**Computed net spin moment per atom and degree of spin polarisation near the Fermi level of crystals of three elements**

The table below lists the net spin moment per atom and degree of spin polarisation near the Fermi level of 15 crystals of three elements, calculated with revPBE in Quantum ESPRESSO 7.5. The structures used here come from an earlier relaxation with PBEsol, not with the method of the present calculations. The mean atomic mass in the table is not a result of the calculations. It follows directly from the chemical formula.

<table>
<tr><th>crystal</th><th>structure</th><th>net moment per atom (μB)</th><th>degree of spin polarisation (%)</th><th>mean atomic mass (u)</th></tr>
<tr><td>CdFeO2</td><td>P4/mmm</td><td>0.787</td><td>64</td><td>50</td></tr>
<tr><td>FeCo2Ni</td><td>P-6m2</td><td>1.582</td><td>62</td><td>58</td></tr>
<tr><td>CaFeO2</td><td>P4/mmm</td><td>0.734</td><td>58</td><td>32</td></tr>
<tr><td>BiFeO3</td><td>R3m</td><td>0.661</td><td>57</td><td>63</td></tr>
<tr><td>NiReBi</td><td>half-Heusler</td><td>0.989</td><td>47</td><td>151</td></tr>
<tr><td>Fe2NF</td><td>R-3m</td><td>0.753</td><td>47</td><td>36</td></tr>
<tr><td>LaMn2Ag3</td><td>P6/mmm</td><td>1.199</td><td>41</td><td>95</td></tr>
<tr><td>FeNiB2</td><td>Imma</td><td>0.193</td><td>41</td><td>34</td></tr>
<tr><td>FeNiIr2</td><td>P-6m2</td><td>0.330</td><td>36</td><td>125</td></tr>
<tr><td>SrMn2O3</td><td>Cmmm</td><td>1.147</td><td>35</td><td>41</td></tr>
<tr><td>HfCoSi</td><td>half-Heusler</td><td>0.274</td><td>29</td><td>89</td></tr>
<tr><td>LaMn2Ni3</td><td>P6/mmm</td><td>1.280</td><td>18</td><td>71</td></tr>
<tr><td>Mn2CoNi5</td><td>Pmmm</td><td>1.208</td><td>16</td><td>58</td></tr>
<tr><td>TaCrN2</td><td>R-3m</td><td>0.468</td><td>6</td><td>65</td></tr>
<tr><td>Mn2NF</td><td>R-3m</td><td>1.023</td><td>5</td><td>36</td></tr>
</table>

The degree of spin polarisation near the Fermi level and the mean atomic mass vary here without any evident relation to each other. Averaged over the 7 crystals that contain iron, the degree of spin polarisation near the Fermi level comes to 52 %. The other crystals average 25 %.